For this exercise I calculated the longitudinal speed of sound and density of 13 crystals that contain molybdenum with PET-OMAD-S, running UPET 0.3.1, and collected the results in the table below.

```
crystal	longitudinal speed of sound (km/s)	density (g/cm³)
WMoSi2Ge2 (P4mm)	6.415	9.46
NbWMoSi6 (Fmm2)	7.250	7.30
TaMo3N4 (P-3m1)	7.455	10.89
ZrTa2MoC2 (P3m1)	5.212	11.45
Zr2TiMoSi8 (Amm2)	7.062	5.08
Mo3B2C (Amm2)	7.380	8.26
HfNb2Mo3N6 (P-6m2)	7.106	9.95
Al2Mo (CdI2 type)	6.825	5.57
Zr3MoC4 (C2/m)	7.784	7.27
SrMoO4 (I4_1/a)	4.853	4.77
WMoSn2O10 (Pm)	3.086	5.06
WMoSi4 (Cmmm)	7.251	8.15
AgMo3 (P4/mmm)	5.124	10.44
```

- Longitudinal speed of sound does not follow density here in any way I can make out.
- With density values of 5.08 g/cm³ and 5.06 g/cm³, Zr2TiMoSi8 and WMoSn2O10 are hard to tell apart by density. Their longitudinal speed of sound separates them clearly, 7.062 km/s against 3.086 km/s.
- No crystal in the table has a longitudinal speed of sound above that of Zr3MoC4 (7.784 km/s) or below that of WMoSn2O10 (3.086 km/s).